A table of longitudinal speed of sound and shear modulus for crystals that contain gallium

Calculations with PET-OMAD-S, carried out in UPET, give the longitudinal speed of sound and shear modulus of the 8 crystals that contain gallium listed below. As for the mean atomic mass, it follows from the formula rather than from the calculations.

\begin{tabular}{lrrrr}
\hline
crystal & structure & longitudinal speed of sound (km/s) & shear modulus (GPa) & mean atomic mass (u) \\
\hline
GaInSbP & Pmm2 & 4.14 & 25.33 & 84 \\
AlGa2Ag3S6 & P31m & 4.76 & 26.40 & 57 \\
Sc2Al3Ga & R-3m & 6.55 & 60.90 & 40 \\
Ga2O3 & C2/m & 6.68 & 73.14 & 37 \\
Al2GaP3 & P3m1 & 6.87 & 43.17 & 36 \\
AlGa4InN6 & P3m1 & 7.01 & 88.94 & 42 \\
Al2Ga3InN6 & P-4m2 & 7.33 & 88.43 & 38 \\
Al2Ga3InN6 & R3 & 7.42 & 94.86 & 38 \\
\hline
\end{tabular}

A tendency can be seen for the shear modulus to be higher in crystals whose longitudinal speed of sound is higher. For Al2GaP3 and Sc2Al3Ga the tendency does not hold. With 6.87 km/s, the longitudinal speed of sound of Al2GaP3 is higher than the 6.55 km/s of Sc2Al3Ga, yet its shear modulus, 43.17 GPa, is lower than 60.90 GPa.

At one end of the range lies Al2Ga3InN6 (R3), with a longitudinal speed of sound of 7.42 km/s. At the other lies GaInSbP, with 4.14 km/s. The 3 crystals that contain nitrogen have a mean longitudinal speed of sound of 7.25 km/s, the others one of 5.80 km/s.